# Results for magnesium vacancies: maximum gap near the Fermi level and maximum atomic spin moment

PBE calculations in GPAW 26.7.0 gave the maximum gap near the Fermi level and maximum atomic spin moment listed here for 8 magnesium vacancies.

| crystal | crystal structure | defect | max. gap near the Fermi level (eV) | max. spin moment of an atom (μB) |
|---|---|---|---|---|
| MgF2 | rutile | Mg vacancy, +1.5% biaxial strain in the (001) plane, cell of 23 atoms | 7.133 | 0.292 |
| Mg3Zn4O7 | R3m | Mg vacancy (site 1 of 3), cell of 41 atoms | 1.227 | 0.234 |
| Mg2Zn3O5 | R3m | Mg vacancy (site 2 of 2), cell of 29 atoms | 1.473 | 0.229 |
| MgZnO2 | R3m | Mg vacancy, cell of 27 atoms | 1.851 | 0.220 |
| Mg2SiSnN4 | I-4 | Mg vacancy (site 2 of 2), cell of 31 atoms | 0.849 | 0.176 |
| Mg2SiO4 | spinel | Mg vacancy, cell of 27 atoms | 4.497 | 0.172 |
| Mg4Si3SnN8 | C2 | Mg vacancy (site 3 of 3), cell of 31 atoms | 1.902 | 0.164 |
| MgTe | wurtzite | Mg vacancy, −0.5% biaxial strain in the (0001) plane, cell of 35 atoms | 2.174 | 0.164 |

Of the crystals listed, the Mg vacancy in MgF2 had the largest maximum gap near the Fermi level, 7.133 eV, and the Mg vacancy in Mg2SiSnN4 the smallest maximum gap near the Fermi level, 0.849 eV. Across these crystals, the maximum gap near the Fermi level showed no clear dependence on the maximum atomic spin moment. Crystals that contain zinc, 3 in all, averaged 1.517 eV in maximum gap near the Fermi level, against 3.311 eV for the remaining ones.